Calculated mean nearest-neighbour distance and formation energy for 17 crystals of two elements follow. Method: r2SCAN, program: the unnamed code. Unlike the other columns, mean atomic mass is fixed by the formula.

```
crystal             mean nearest-neighbour distance (Å)  mean atomic mass (u)  formation energy (eV/atom)
La2O3 (R-3c)                                       2.40                    65                      -3.635
In2Ag (I4/mcm)                                     2.93                   113                      -0.036
Ag3Au (Cu3Au type)                                 2.90                   130                      -0.061
Ni3O4 (Fd-3m)                                      1.90                    34                      -0.967
AlMo3 (Cu3Au type)                                 2.79                    79                       0.064
Si5C7 (Cm)                                         1.71                    19                       0.408
InS (I4/mcm)                                       2.70                    73                      -0.593
Hf2Ir (I4/mcm)                                     2.78                   183                      -0.753
AlRu3 (Immm)                                       2.51                    83                      -0.168
Ti3Si (P4_2/n)                                     2.57                    43                      -0.531
SiGe (C2/c)                                        2.37                    50                       0.188
In5Sn (R32)                                        3.28                   115                       0.060
AlN (rock salt)                                    2.02                    20                      -1.465
Cu3Sb (Pmmn)                                       2.61                    78                       0.101
MnN (zinc blende)                                  1.83                    34                      -0.246
AlCo (CsCl type)                                   2.45                    43                      -0.545
Sc2In (P6_3/mmc)                                   2.99                    68                      -0.484
```

Formation energy and mean atomic mass show no clear relation in this table. Of all entries, Si5C7 shows the highest formation energy (0.408 eV/atom) and La2O3 the lowest (-3.635 eV/atom).